The entries in the table are the band gaps of 14 crystals with the rock-salt structure, computed with PBE in Elk. These calculations start from structures relaxed with PBEsol, not with the method used for the properties themselves. The mean atomic mass in the table is not a result of the calculations but follows directly from the chemical formula.

\begin{tabular}{lrr}
\hline
crystal & mean atomic mass (u) & band gap (eV) \\
\hline
LiF & 13.0 & 9.26 \\
KF & 29.0 & 6.34 \\
LiBr & 43.4 & 5.15 \\
AlN & 20.5 & 4.59 \\
KBr & 59.5 & 4.50 \\
RbBr & 82.7 & 4.37 \\
NaBr & 51.4 & 4.23 \\
LiH & 4.0 & 2.98 \\
FeTe & 91.7 & 0.00 \\
MnS & 43.5 & 0.00 \\
CdSe & 95.7 & 0.00 \\
TaN & 97.5 & 0.00 \\
AlAs & 51.0 & 0.00 \\
TaC & 96.5 & 0.00 \\
\hline
\end{tabular}

On the whole, the mean atomic mass is lower where the band gap is larger. The trend does not hold for LiBr and LiH. With 5.15 eV, LiBr has the larger band gap (against 2.98 eV for LiH), but its mean atomic mass is higher: 43.4 u against 4.0 u.